# Crystals of two elements: calculated density of states near the Fermi level, mean nearest-neighbour distance, density and Fermi velocity

Here you find 8 crystals of two elements with their density of states near the Fermi level, mean nearest-neighbour distance, density and Fermi velocity, each calculated with rev-vdW-DF2 in VASP.

\begin{tabular}{lrrrr}
\hline
crystal & DOS within 0.2 eV of the Fermi level (states/eV per atom) & mean nearest-neighbour distance (Å) & density (g/cm³) & mean Fermi velocity (×10⁵ m/s) \\
\hline
AuF (I4/mmm) & 1.059 & 2.41 & 11.285 & 1.83 \\
MoO2 (P-3m1) & 0.530 & 2.04 & 6.115 & 3.23 \\
TiC (rock salt) & 0.150 & 2.16 & 4.938 & 5.63 \\
Pt2Sn (I4/mmm) & 0.359 & 2.72 & 14.480 & 10.27 \\
NiTe (R-3m) & 0.577 & 2.48 & 7.795 & 5.93 \\
CoI2 (R-3m) & 0.749 & 2.65 & 6.495 & 2.79 \\
NiO2 (Fmmm) & 1.052 & 1.78 & 3.995 & 1.92 \\
AlNi (P-3m1) & 0.695 & 2.41 & 5.528 & 3.77 \\
\hline
\end{tabular}

Of all entries, Pt2Sn shows the largest mean nearest-neighbour distance (2.72 Å) and NiO2 the smallest (1.78 Å). Sort the table by density, and the mean nearest-neighbour distance mostly increases along with it. AuF and CoI2 go against the tendency. The density of AuF is higher (11.285 g/cm³, compared with 6.495 g/cm³), and still its mean nearest-neighbour distance is smaller: 2.41 Å compared with 2.65 Å.